**Data brief: lattice parameter a and longitudinal speed of sound of crystals of space group I-42d that contain arsenic**

The table lists lattice parameter a and longitudinal speed of sound for 7 crystals of space group I-42d that contain arsenic. All values were calculated with PBEsol in Quantum ESPRESSO 7.5.

```
crystal  a (Å)  longitudinal speed of sound (km/s)
GaBAs2   5.262                               5.983
Al2AsP   5.573                               6.665
GaAlAs2  5.671                               5.298
GaInAs2  5.885                               4.402
MgSiAs2  5.936                               5.233
MgGeAs2  5.974                               4.651
In2AsP   5.980                               4.375
```

No crystal here exceeds Al2AsP in longitudinal speed of sound, at 6.665 km/s. None falls below In2AsP, at 4.375 km/s. Sorting by longitudinal speed of sound roughly reverses the order by lattice parameter a. The crystals with a higher longitudinal speed of sound mostly show a smaller lattice parameter a. Al2AsP and GaBAs2 form an exception. Al2AsP has a higher longitudinal speed of sound (6.665 km/s against 5.983 km/s). Its lattice parameter a is larger all the same (5.573 Å against 5.262 Å).